# A computational survey of distance to the site's neighbours and gap between filled and empty levels in point defects in crystals that contain sulfur

I calculated the distance to the site's neighbours and gap between filled and empty levels of 12 point defects in crystals that contain sulfur with HSE06 in the unnamed code and list the results in the table below.

```
crystal    crystal structure                      defect  mean distance to neighbours (Å)  gap between filled and empty levels (eV)
HgS              zinc blende                    12.5% Pb                            2.778                                      0.20
CdS                 wurtzite  Sn-doped, cell of 48 atoms                            2.759                                      1.24
BaTiS4                  C2/c  Zr-doped, cell of 48 atoms                            2.572                                      2.35
TiS2                I4_1/amd  Zr-doped, cell of 24 atoms                            2.542                                      0.35
GaCuHg2S4                I-4                      25% Ag                            2.531                                      0.00
ZnCu2GeS4             Pmn2_1  In-doped, cell of 32 atoms                            2.446                                      0.00
SiS2                   I-42d  Sn-doped, cell of 48 atoms                            2.397                                      3.95
ScZrAgS4                Imma   O-doped, cell of 28 atoms                            2.346                                      1.48
SnS2                   Fd-3m                    12.5% Si                            2.342                                      1.92
Cu2SiS3                   Cc                       25% V                            2.246                                      0.86
PdS                   P4_2/m   O-doped, cell of 32 atoms                            2.179                                      0.89
Ag2SO3                P2_1/c  Sb-doped, cell of 48 atoms                            1.923                                      1.11
```

The distance to the site's neighbours does not follow the gap between filled and empty levels in any clear way here.